For 15 crystals that contain thallium, the minimum direct gaps given below were calculated with HSE06@PBE using GPAW 26.7.0. Each crystal structure had been relaxed with PBEsol beforehand. The mean atomic mass needs no calculation beyond the formula itself.

| crystal | mean atomic mass (u) | minimum direct gap (eV) |
|---|---|---|
| RbTlAu2O4 (Amm2) | 93.5 | 3.1 |
| NbTl3Se2S2 (Fmm2) | 116.0 | 2.4 |
| RbTlPtI6 (F-43m) | 138.5 | 0.9 |
| Tl2SiF6 (Fm-3m) | 61.2 | 6.0 |
| Cs2Tl2BrCl5 (I4mm) | 93.2 | 2.0 |
| NaTl2RhF6 (Fm-3m) | 64.9 | 4.0 |
| NaTlGeF6 (F-43m) | 46.0 | 6.5 |
| TlSbO3 (R-3) | 74.8 | 3.3 |
| TlPbBrCl2 (Pmma) | 112.5 | 2.7 |
| NaTlPb2I6 (P4/mmm) | 140.3 | 1.8 |
| Cs3TlCl6 (Fm-3m) | 81.6 | 4.1 |
| CsTlSn2Cl6 (P4/mmm) | 78.7 | 1.1 |
| Na2LiTlF6 (Fm-3m) | 37.1 | 5.3 |
| TlBiBr4 (Cmmm) | 122.2 | 1.8 |
| LiTlGeF6 (F-43m) | 44.2 | 5.9 |

Comparing any two crystals, the one with the higher mean atomic mass usually has the smaller minimum direct gap. NbTl3Se2S2 and CsTlSn2Cl6 go against this tendency: NbTl3Se2S2 has the higher mean atomic mass (116.0 u against 78.7 u), yet its minimum direct gap, 2.4 eV, is larger than that of CsTlSn2Cl6, 1.1 eV.